The table below lists the surface energy, mean nearest-neighbour distance and electron affinity of 11 films with (001) faces that contain oxygen, calculated with PBEsol in CP2K.

```json
[
  {"crystal": "TiO2(001)", "crystal structure": "I4_1/amd", "film": "19.1 Å", "surface energy (J/m²)": 1.21, "mean nearest-neighbour distance (Å)": 1.93, "electron affinity (eV)": 4.93},
  {"crystal": "LuScO3(001)", "crystal structure": "C2/m", "film": "17.6 Å", "surface energy (J/m²)": 1.02, "mean nearest-neighbour distance (Å)": 2.11, "electron affinity (eV)": 2.37},
  {"crystal": "TaAlO4(001)", "crystal structure": "P2/c", "film": "7.3 Å", "surface energy (J/m²)": 1.74, "mean nearest-neighbour distance (Å)": 1.87, "electron affinity (eV)": 3.56},
  {"crystal": "LiScO2(001)", "crystal structure": "P4_12_12", "film": "4.9 Å", "surface energy (J/m²)": 1.29, "mean nearest-neighbour distance (Å)": 1.90, "electron affinity (eV)": 1.61},
  {"crystal": "GeO2(001)", "crystal structure": "rutile", "film": "7.2 Å", "surface energy (J/m²)": 2.26, "mean nearest-neighbour distance (Å)": 1.86, "electron affinity (eV)": 6.84},
  {"crystal": "Hf3TiO8(001)", "crystal structure": "Immm", "film": "10.0 Å", "surface energy (J/m²)": 1.15, "mean nearest-neighbour distance (Å)": 1.97, "electron affinity (eV)": 5.48},
  {"crystal": "LaNbO4(001)", "crystal structure": "I4_1/a", "film": "11.7 Å", "surface energy (J/m²)": 0.76, "mean nearest-neighbour distance (Å)": 1.96, "electron affinity (eV)": 3.03},
  {"crystal": "HfO2(001)", "crystal structure": "I4_1/amd", "film": "7.8 Å", "surface energy (J/m²)": 1.38, "mean nearest-neighbour distance (Å)": 2.04, "electron affinity (eV)": 2.24},
  {"crystal": "ZrTiO4(001)", "crystal structure": "P2_1", "film": "15.3 Å", "surface energy (J/m²)": 2.61, "mean nearest-neighbour distance (Å)": 1.94, "electron affinity (eV)": 1.31},
  {"crystal": "SnO2(001)", "crystal structure": "Pa-3", "film": "5.2 Å", "surface energy (J/m²)": 1.47, "mean nearest-neighbour distance (Å)": 2.05, "electron affinity (eV)": 6.53},
  {"crystal": "ZrGeO4(001)", "crystal structure": "I4_1/a", "film": "5.3 Å", "surface energy (J/m²)": 1.08, "mean nearest-neighbour distance (Å)": 1.85, "electron affinity (eV)": 3.95}
]
```

The largest electron affinity in the set belongs to GeO2(001) (6.84 eV), and the smallest belongs to ZrTiO4(001) (1.31 eV). Across these crystals, knowing the mean nearest-neighbour distance says little about the electron affinity.